### Table of defect formation energy, outward shift of the neighbours and maximum shift of a host atom, point defects in crystals that contain gallium

For 15 point defects in crystals that contain gallium, defect formation energy, outward shift of the neighbours and maximum shift of a host atom were calculated with PET-OMat-S+D3(BJ), using UPET. The results are tabulated below.

| crystal | crystal structure | defect | defect formation energy (eV) | mean outward shift of neighbours (Å) | max. shift of a host atom (Å) |
|---|---|---|---|---|---|
| Ga3InTe2S2 | P3m1 | Te vacancy (site 2 of 2), cell of 31 atoms | 2.097 | -0.40 | 0.42 |
| Ga4TeSe2S | P3m1 | Ga-on-Te antisite, cell of 32 atoms | 1.791 | -0.27 | 0.37 |
| Al4GaAs5 | Imm2 | As vacancy (next to 2 Al and 2 Ga), cell of 29 atoms | 3.430 | -0.25 | 0.39 |
| Ga3AsP2 | Cm | P vacancy (site 1 of 4), cell of 23 atoms | 2.919 | -0.15 | 0.52 |
| GaInP2 | P3m1 | P-on-In antisite, cell of 36 atoms | 1.611 | -0.13 | 0.25 |
| GaAs | wurtzite | Ga-on-As antisite, cell of 36 atoms | 2.474 | -0.02 | 0.04 |
| GaAlAs2 | P-4m2 | Al-on-Ga antisite, cell of 32 atoms | -0.240 | -0.01 | 0.01 |
| GaAlSb2 | P3m1 | Ga-on-Al antisite (site 3 of 3), cell of 36 atoms | -0.060 | -0.01 | 0.01 |
| Al2GaInN4 | P-42m | In vacancy, cell of 63 atoms | 6.017 | 0.01 | 0.06 |
| Ga2TeSe | P6_3mc | Ga-on-Te antisite, cell of 32 atoms | 2.161 | 0.05 | 0.11 |
| Ga5As3P2 | Imm2 | Ga-on-P antisite, cell of 30 atoms | 2.281 | 0.06 | 0.10 |
| Sc6GaIn2N9 | P-31m | N vacancy (site 2 of 3), cell of 35 atoms | 4.220 | 0.07 | 0.07 |
| Ga2TeS2 | I4_1md | Te vacancy, cell of 29 atoms | 2.077 | 0.10 | 1.50 |
| Al3Ga2InN6 | Cm | Al vacancy (site 1 of 3), cell of 35 atoms | 9.587 | 0.20 | 0.29 |
| GaCuI4 | I-4 | Ga-on-Cu antisite, cell of 30 atoms | 0.322 | 0.45 | 0.50 |

The defect formation energy of the Te vacancy in Ga3InTe2S2 and the Te vacancy in Ga2TeS2 is almost equal, 2.097 eV and 2.077 eV. Their maximum shift of a host atom differs clearly: 0.42 Å against 1.50 Å. No clear link between defect formation energy and maximum shift of a host atom appears in these data. For the 3 crystals that contain sulfur, the mean maximum shift of a host atom comes to 0.76 Å. The other crystals give 0.20 Å.

The defect energies are for neutral defects, with atoms exchanged with the pure elements.